We used the unnamed code with r2SCAN+D3(BJ)-ATM to calculate the volume per atom, density and lattice parameter c of 8 crystals with the wurtzite structure, and the table summarizes what came out.

```
crystal  volume per atom (Å³)  density (g/cm³)  c (Å)
BN                      5.870              3.5   4.20
GaN                    11.300              6.2   5.17
InN                    15.483              6.9   5.71
ZnS                    19.368              4.2   6.22
GaAs                   22.485              5.3   6.56
CdS                    25.104              4.8   6.74
HgSe                   29.211              7.9   7.12
MgTe                   33.320              3.8   7.42
```

The largest lattice parameter c in the table belongs to MgTe, at 7.42 Å, while BN has the smallest, at 4.20 Å. Every crystal holds the same place in the ranking by volume per atom as in the ranking by lattice parameter c. For the 3 crystals that contain nitrogen, the mean lattice parameter c comes to 5.03 Å, and for the rest it comes to 6.81 Å.